Calculated values of bulk modulus and density follow for 7 crystals that contain tin. Method: MACE-MPA-0. Program: MACE. The mean atomic mass comes from the formula, not from the calculations.

| crystal | structure | bulk modulus (GPa) | density (g/cm³) | mean atomic mass (u) |
|---|---|---|---|---|
| SrAl2SnO6 | P-3m1 | 147 | 4.785 | 35.6 |
| NiCu3Au2Sn2 | Pm | 108 | 11.514 | 110.1 |
| Zr2TiSnTe8 | P2/m | 11 | 5.681 | 114.2 |
| Cu4SiGeSn2O12 | R3 | 186 | 6.231 | 39.2 |
| Mn2FeSnC | P4/mmm | 137 | 8.053 | 59.3 |
| NaScSn2O6 | C2/m | 58 | 4.522 | 40.1 |
| Ba3ZrSn2O9 | P4/mmm | 137 | 6.561 | 59.0 |

The lowest bulk modulus is that of Zr2TiSnTe8, 11 GPa. The highest is that of Cu4SiGeSn2O12, 186 GPa. A higher mean atomic mass tends to go with a lower bulk modulus, though not in every case. Mn2FeSnC goes against this. Its mean atomic mass is higher than that of NaScSn2O6 (59.3 u against 40.1 u), yet its bulk modulus is higher (137 GPa against 58 GPa). Calculations of this kind do not show whether all of these crystals can be made. Some exist only on paper.